### Sheets that contain tin: mean nearest-neighbour distance and minimum direct gap

Below are the mean nearest-neighbour distance and minimum direct gap of 6 sheets that contain tin. None of these numbers are measured. They come from PBE calculations done in VASP.

| crystal | mean nearest-neighbour distance (Å) | minimum direct gap (eV) |
|---|---|---|
| GaSnSbSe4 | 2.79 | 0.6 |
| ScSnBiTe4 | 3.04 | 0.8 |
| Be2SnSe6O | 2.23 | 1.4 |
| Ba3SnO4 | 2.38 | 1.6 |
| SnPb3O4 | 2.21 | 2.4 |
| Sn3PbO4 | 2.23 | 2.7 |

On the whole, the mean nearest-neighbour distance goes down as the minimum direct gap goes up: where the minimum direct gap is larger, the mean nearest-neighbour distance is usually smaller. The trend does not hold everywhere. ScSnBiTe4 has a larger minimum direct gap than GaSnSbSe4 (0.8 eV vs. 0.6 eV), and still its mean nearest-neighbour distance (3.04 Å) is larger than that of GaSnSbSe4 (2.79 Å).